Calculated formation energy, density and mean nearest-neighbour distance for crystals that contain zinc

What follows is a table of 12 crystals that contain zinc. For each, the formation energy, density and mean nearest-neighbour distance come from calculations with PET-OMat-S, carried out in UPET. It is worth keeping in mind that such calculations cannot tell whether every one of these crystals can be produced. Some of them are known only from theory.

| crystal | structure | formation energy (eV/atom) | density (g/cm³) | mean nearest-neighbour distance (Å) |
|---|---|---|---|---|
| ZnPbSe2 | I4/mcm | −0.488 | 7.4 | 2.7128 |
| ZnCdAs4 | F222 | −0.063 | 5.4 | 2.5331 |
| LaZnCu | Imm2 | −0.298 | 7.0 | 2.7870 |
| Zn3HgTe3Se | R3m | −0.399 | 6.0 | 2.6608 |
| MgZn2Ag | Heusler | −0.071 | 6.6 | 2.7870 |
| Ti4ZnAu | C2/m | −0.282 | 7.5 | 2.8139 |
| ZnGa2S4 | Cccm | −0.430 | 3.9 | 2.3735 |
| ZnCuAgSnSe4 | I-4 | −0.372 | 5.5 | 2.5010 |
| ZnAl3FeNi3 | P4mm | −0.486 | 6.6 | 2.4785 |
| La2Zn3Pd4Ge3 | P6/mmm | −0.639 | 8.2 | 2.7572 |
| ZnCo4NiS8 | F-43m | −0.477 | 4.8 | 2.2451 |
| ZnCd3Se2S2 | R3m | −0.633 | 4.9 | 2.5332 |

The density ranges from 3.9 g/cm³ for ZnGa2S4 up to 8.2 g/cm³ for La2Zn3Pd4Ge3. There is a general tendency in the table for a larger mean nearest-neighbour distance to go along with a higher density. The tendency does not hold everywhere. Compared with ZnAl3FeNi3, ZnCd3Se2S2 has a larger mean nearest-neighbour distance (2.5332 Å against 2.4785 Å) but a lower density (4.9 g/cm³ against 6.6 g/cm³). Likewise, when MgZn2Ag is compared with ZnPbSe2, the mean nearest-neighbour distance is larger for MgZn2Ag (2.7870 Å, against 2.7128 Å for ZnPbSe2), but the density of MgZn2Ag is lower than that of ZnPbSe2, with 6.6 g/cm³ against 7.4 g/cm³. On average, the density is 4.5 g/cm³ for the 3 crystals that contain sulfur and 6.7 g/cm³ for the remaining ones.